The table contains 8 crystals of space group I-43d. For each crystal it shows the Young's modulus and lattice parameter a, calculated with PET-OMat-S in UPET.

```
crystal  Young's modulus (GPa)   a (Å)
Sr4Pb3                      16  10.245
Hf3P4                      159   7.835
Sr4Sn3                      33  10.112
Sr4P3                       49   9.293
Hf3As4                     133   8.145
Si3N4                      401   6.490
Si3Sb4                      40   9.179
Sn3N4                      112   7.533
```

Of all crystals in the table, Si3N4 has the highest Young's modulus and Sr4Pb3 the lowest. Crystals with a higher Young's modulus mostly have a smaller lattice parameter a. This is a tendency, not a strict rule. Hf3P4 and Sn3N4 do not follow this tendency. Hf3P4 has the higher Young's modulus (159 GPa against 112 GPa), but its lattice parameter a is larger (7.835 Å against 7.533 Å). The mean Young's modulus is 33 GPa for the 3 crystals that contain strontium and 169 GPa for the crystals that do not.